## Calculated outward shift of the neighbours and maximum shift of a host atom of point defects in crystals that contain sulfur

Below are the calculated outward shift of the neighbours and maximum shift of a host atom of 15 point defects in crystals that contain sulfur. All values were obtained with PBEsol in GPAW 26.7.0.

| crystal | crystal structure | defect | mean outward shift of neighbours (Å) | max. shift of a host atom (Å) |
|---|---|---|---|---|
| GaInSeS | – | Ga vacancy, sheet, cell of 35 atoms | -0.606 | 1.2 |
| Cd5SeS4 | R3m | Cd vacancy (site 5 of 5), cell of 29 atoms | -0.254 | 0.3 |
| Zn7Te3Se2S2 | Cm | Zn vacancy (site 7 of 7), cell of 27 atoms | -0.241 | 0.4 |
| Ga8Se7S | – | Se vacancy (site 1 of 3), sheet, cell of 31 atoms | -0.133 | 0.5 |
| S | P3_121 | S vacancy, cell of 23 atoms | -0.130 | 0.3 |
| ZnS | P4_2/mnm | Zn vacancy, cell of 31 atoms | -0.064 | 0.1 |
| Mo3Se2S4 | – | Mo vacancy (next to 3 S and 3 Se), sheet, cell of 26 atoms | -0.059 | 0.4 |
| CaS | rock salt | S vacancy, cell of 31 atoms | -0.006 | 0.0 |
| Ge2SeS | – | Se-on-Ge antisite (next to 1 S and 2 Se), sheet, cell of 32 atoms | 0.026 | 0.4 |
| SnPbTeS | R3m | Pb vacancy, cell of 27 atoms | 0.076 | 0.2 |
| W2SnSe2S4 | – | W vacancy (next to 3 S and 3 Se), sheet, cell of 26 atoms | 0.116 | 0.7 |
| CdS | rock salt | Cd vacancy, cell of 31 atoms | 0.125 | 0.1 |
| GaCuTeS | R3m | Te-on-S antisite, cell of 28 atoms | 0.233 | 0.3 |
| Na6LiAgS4 | C2/m | Na vacancy (4-fold site), cell of 23 atoms | 0.276 | 0.8 |
| HfTaTe2S2 | – | Te vacancy, sheet, cell of 35 atoms | 0.397 | 0.4 |

Sorting by the outward shift of the neighbours does not bring the maximum shift of a host atom into any recognizable order. For the 3 crystals that contain gallium, the mean maximum shift of a host atom is 0.7 Å. For the remaining crystals it is 0.3 Å. At 1.2 Å, the maximum shift of a host atom of the Ga vacancy in GaInSeS is the largest in the set. That of the S vacancy in CaS, 0.0 Å, is the smallest.